# Crystals that contain gadolinium: elastic constant C44 and density

This table covers 11 crystals that contain gadolinium. Their elastic constant C44 and density were calculated with MACE-MPA-0 using MACE.

| crystal | structure | C44 (GPa) | density (g/cm³) |
|---|---|---|---|
| LiGdAl3 | I4mm | 46.3 | 4.20 |
| LaGd3S6 | P3m1 | 37.2 | 5.35 |
| LiGdSO | P4/nmm | 12.5 | 5.38 |
| Gd2Se2S | P-6m2 | 15.6 | 5.44 |
| GdSc2InO6 | P-3m1 | 73.1 | 6.11 |
| NaGdGa6 | P4/mmm | 25.9 | 6.33 |
| EuGdO2 | R3m | 33.5 | 6.98 |
| LaGdO3 | P3m1 | 52.4 | 7.37 |
| GdYN2 | P4/mmm | 117.7 | 7.49 |
| GdAg3Si2 | P6/mmm | 34.2 | 7.68 |
| GdNi3B | Pm-3m | 5.7 | 8.68 |

In this set the elastic constant C44 is highest for GdYN2 (117.7 GPa) and lowest for GdNi3B (5.7 GPa). Across these crystals, elastic constants C44 and densities vary without evident connection.